On the band gaps of crystals that contain lithium

For 8 crystals that contain lithium, the table gives the band gaps. The values come from calculations with PBE+U, carried out in VASP 6.6.1. Unlike the other columns, the mean atomic mass requires no calculation beyond the formula.

| crystal | structure | band gap (eV) | mean atomic mass (u) |
|---|---|---|---|
| Li6ZnS4 | P6_3mc | 3.2 | 21 |
| LiCuCl2 | P3m1 | 2.6 | 35 |
| CsLiCrO4 | F-43m | 3.0 | 37 |
| NaLi2Cu3Cl6 | P31m | 2.4 | 37 |
| Na2LiCu3Cl6 | P31m | 2.3 | 38 |
| CsLiMoO4 | F-43m | 4.6 | 43 |
| K2LiSb | Cmcm | 0.8 | 52 |
| CsLiWO4 | F-43m | 4.5 | 55 |

In these data, the band gap and the mean atomic mass appear unrelated. Down the group, the band gap follows no single direction: CsLiCrO4 3.0 eV, CsLiMoO4 4.6 eV, CsLiWO4 4.5 eV.